### Volume per atom and density of selected crystals of three elements

The following table summarizes calculated volume per atom and density for 10 crystals of three elements. The calculations employed PBEsol as implemented in SIESTA.

| crystal | volume per atom (Å³) | density (g/cm³) |
|---|---|---|
| CdHg3Te4 (P-43m) | 34.7 | 7.32 |
| Sn3SeS2 (P-3m1) | 25.0 | 5.52 |
| Ru2W3Mo (Amm2) | 15.0 | 15.64 |
| AlIn3N4 (R3m) | 14.5 | 6.14 |
| W3MoO12 (R-3) | 13.8 | 6.32 |
| Ti4Si3Ge (P2/m) | 14.7 | 4.93 |
| Hf2Ti3N5 (C2/m) | 10.3 | 9.20 |
| BaTiO3 (Pm) | 12.8 | 6.06 |
| Cd2SnS3 (P-3m1) | 21.2 | 5.74 |
| Ag3AsO4 (P-43n) | 14.2 | 6.74 |

The present results reveal no clear association between density and volume per atom. The relation used here is that density is the mean atomic mass over the volume per atom, with masses in u and volumes in Å³. The resulting value is multiplied by 1.6605 to express it in g/cm³.